**Calculated effective electron mass, effective hole mass and minimum direct gap of crystals that contain scandium**

Listed here are 16 crystals that contain scandium together with their effective electron mass, effective hole mass and minimum direct gap, each obtained from a PBEsol calculation in CP2K. The crystal structures had been relaxed with PBE before these calculations. Some of the crystals here exist only on paper, and calculations of this kind cannot show whether all of them can be made.

| crystal | electron mass (mₑ) | hole mass (mₑ) | minimum direct gap (eV) |
|---|---|---|---|
| ScAlSi2O7 (C2) | 1.4 | 2.52 | 4.54 |
| YSc2AlN4 (I-4m2) | 0.2 | 0.32 | 0.33 |
| LaSc2AlO6 (R32) | 0.5 | 1.40 | 3.50 |
| YSc2In2N5 (R3m) | 0.3 | 0.41 | 1.08 |
| Y2ScAlN4 (P-42m) | 0.3 | 1.24 | 0.77 |
| ScGaSi2O7 (C2) | 0.6 | 2.17 | 3.85 |
| YSc3Al2N6 (C2) | 0.3 | 0.39 | 1.28 |
| Sc3In2N5 (R-3m) | 0.6 | 0.40 | 1.79 |
| ScInSi2O7 (C2) | 0.5 | 2.39 | 3.31 |
| Sc2GaInO6 (P-3m1) | 0.3 | 0.64 | 1.88 |
| ScAlBi2O6 (P4/mmm) | 0.1 | 1.56 | 0.86 |
| LaYSc2O6 (R32) | 0.8 | 0.79 | 3.87 |
| Sc3TaO7 (Cmmm) | 0.8 | 0.72 | 2.70 |
| Sc2Al3BN6 (P3m1) | 0.7 | 1.33 | 2.17 |
| ScAlB2N4 (P-42m) | 0.5 | 1.49 | 2.61 |
| YSc2GaN4 (R3m) | 0.3 | 0.65 | 1.41 |

Of all entries, YSc2AlN4 has the smallest minimum direct gap at 0.33 eV, and ScAlSi2O7 the largest at 4.54 eV. In general, the effective electron mass tends to be larger where the minimum direct gap is larger, though not in every case. For LaSc2AlO6 (minimum direct gap 3.50 eV, effective electron mass 0.5 mₑ) and Sc2Al3BN6 (minimum direct gap 2.17 eV, effective electron mass 0.7 mₑ), the tendency fails: the larger minimum direct gap belongs to LaSc2AlO6, yet its effective electron mass is smaller. ScGaSi2O7 and Sc3TaO7 form a further exception. The minimum direct gap of ScGaSi2O7 is larger (3.85 eV versus 2.70 eV), while its effective electron mass (0.6 mₑ) is smaller than that of Sc3TaO7 (0.8 mₑ). Moving one element down its group gives the series ScAlSi2O7 4.54 eV, ScGaSi2O7 3.85 eV, ScInSi2O7 3.31 eV, and along it the minimum direct gap drops with each step. Among the 3 crystals that contain silicon, the minimum direct gap averages 3.90 eV, while the others average 1.87 eV.